# Computed formation energy, density and longitudinal speed of sound of crystals that contain selenium

Using SevenNet 0.13.0 at the SevenNet-0 level, we obtain the formation energy, density and longitudinal speed of sound of 11 crystals that contain selenium, listed in the table.

```
crystal,structure,formation energy (eV/atom),density (g/cm³),longitudinal speed of sound (km/s)
Al2TeSeS,Cc,-0.86,3.4,3.32
LiGaSeS,I2_12_12_1,-0.97,3.5,4.05
Ca3MgSe4,Pm-3m,-1.79,3.8,4.72
Cd8Te4SeS3,P3m1,-0.53,5.2,3.12
ZnCd2TeSe2,Imm2,-0.59,5.4,3.36
LaNbSe4,C2/c,-1.18,5.5,3.42
Zn4Te2SeS,C2/m,-0.31,6.2,4.00
Zr2SeC,P6_3/mmc,-1.21,6.8,5.77
Bi2SeO6,Ccce,-1.06,7.6,4.28
Pb2TeSe,P4/mmm,-0.48,7.8,3.01
Th4SeS3O4,I4mm,-3.03,8.8,4.62
```

Zr2SeC gives the highest longitudinal speed of sound, 5.77 km/s. At the other end, Pb2TeSe gives 3.01 km/s. Crystals with a higher formation energy mostly have a lower longitudinal speed of sound. A comparison of Zn4Te2SeS and Al2TeSeS runs against this tendency. Zn4Te2SeS has the higher formation energy of the two (-0.31 eV/atom against -0.86 eV/atom), while its longitudinal speed of sound (4.00 km/s) is higher than that of Al2TeSeS (3.32 km/s). Averaging over the 5 crystals that contain tellurium, we obtain a longitudinal speed of sound of 3.36 km/s. The remaining crystals average 4.48 km/s.